In this exercise we work with 14 crystals of space group P-6m2, whose volume per atom and density were computed at the PET-OMat-S level in UPET 0.3.1. The mean atomic mass is not a calculated result: it follows directly from the formula.

```
crystal      volume per atom (Å³)  mean atomic mass (u)  density (g/cm³)
ZrRu6Si3Ge3                  15.2                    77              8.4
Sc3AlN4                      12.8                    27              3.5
Nb4VN5                       10.6                    49              7.7
TaMn6Al3As3                  14.0                    63              7.4
GaInBi2O6                    14.8                    70              7.8
CsPbHCO3                     18.5                    57              5.1
ZrGeN2                       12.9                    48              6.2
LiNbNCl                      13.6                    37              4.6
IrRu3                        13.9                   124             14.7
Ni2TeSe                      16.9                    81              7.9
KMnCO3F                      13.7                    25              3.0
InNi3CuAg                    13.9                    77              9.2
Y2ScAlO6                     12.9                    35              4.5
GaInN2                       13.6                    53              6.5
```

- Next, set mean atomic mass against density. On the whole, the crystals with a higher mean atomic mass are those with a higher density.
- Against the tendency, CsPbHCO3 combines a higher mean atomic mass than Nb4VN5 (57 u against 49 u) with a density that is lower (5.1 g/cm³ against 7.7 g/cm³).
- Why is CsPbHCO3 less dense than Nb4VN5 despite its heavier atoms? Each atom occupies more space (18.5 Å³ against 10.6 Å³), and since density is mean atomic mass over volume per atom, this outweighs the extra mass.
- Reading down the column, IrRu3 has the highest density, 14.7 g/cm³, and KMnCO3F the lowest, 3.0 g/cm³.